This table holds 9 crystals that contain tantalum. Each row gives the density and mean nearest-neighbour distance, calculated with r2SCAN in VASP.

| crystal | structure | density (g/cm³) | mean nearest-neighbour distance (Å) |
|---|---|---|---|
| TaPt2W5 | P-4m2 | 19.32 | 2.59 |
| TaNbN2 | P-6m2 | 11.56 | 2.23 |
| TaP | WC type | 11.13 | 2.53 |
| TaNb2In | P2/m | 10.30 | 2.79 |
| TaNbWP3 | Cm | 9.92 | 2.49 |
| TaFePb2O6 | Fm-3m | 9.68 | 2.16 |
| ZrHf2TaSi8 | C222 | 7.53 | 2.61 |
| TaNbS5 | Pm | 4.18 | 2.38 |
| NaLiTaNbSe6 | Cm | 3.75 | 2.46 |

The density of TaPt2W5 is 19.32 g/cm³. This is the highest value here. The lowest value belongs to NaLiTaNbSe6, at 3.75 g/cm³. The density neither rises nor falls in any clear way with the mean nearest-neighbour distance here. The mean density is 7.94 g/cm³ for the 5 crystals that contain niobium and 11.92 g/cm³ for all others.